Point defects in crystals that contain calcium compared by defect formation energy and gap between filled and empty levels

Using PBEsol in GPAW, we obtained the defect formation energy and gap between filled and empty levels of 12 point defects in crystals that contain calcium. The table shows them.

| crystal | crystal structure | defect | defect formation energy (eV) | gap between filled and empty levels (eV) |
|---|---|---|---|---|
| CaCrF4 | I4/mcm | Cr vacancy, cell of 23 atoms | 0.62 | 0.32 |
| SrCaPBr | P4/mmm | Ca-on-Sr antisite, cell of 32 atoms | −0.05 | 0.00 |
| CaTi2PbO6 | Pmm2 | O vacancy (site 4 of 4), cell of 29 atoms | 4.87 | 0.26 |
| CaMg3H8 | Immm | Mg vacancy (site 2 of 2), cell of 23 atoms | 3.08 | 1.70 |
| CaTiO3 | cubic perovskite | Ti-on-Ca antisite, cell of 40 atoms | 4.59 | 0.00 |
| Ca2AuAs | Immm | As vacancy, −3% biaxial strain in the (110) plane, cell of 31 atoms | 2.44 | 0.00 |
| CaH12Br2O6 | P321 | Br interstitial, cell of 43 atoms | 1.18 | 0.49 |
| Ca3AsCl3 | Pm-3m | Cl interstitial, cell of 29 atoms | −0.45 | 0.00 |
| CaF2 | I4/mmm | F vacancy, +1.5% biaxial strain in the (001) plane, cell of 23 atoms | 0.67 | 0.63 |
| Ca3SiO | Imma | Ca vacancy (11-fold site), cell of 29 atoms | 2.21 | 0.00 |
| CaSeO4 | I4_1/a | O vacancy, cell of 23 atoms | 1.09 | 2.94 |
| CaMg5Te6 | Cm | Mg-on-Te antisite (site 6 of 6), cell of 24 atoms | 4.20 | 0.00 |

We find no clear link between gap between filled and empty levels and defect formation energy in these crystals. The defect formation energy is highest for the O vacancy in CaTi2PbO6, at 4.87 eV, and lowest for the Cl interstitial in Ca3AsCl3, at −0.45 eV. Only neutral defects are considered. The pure elements serve as the reservoirs for exchanged atoms.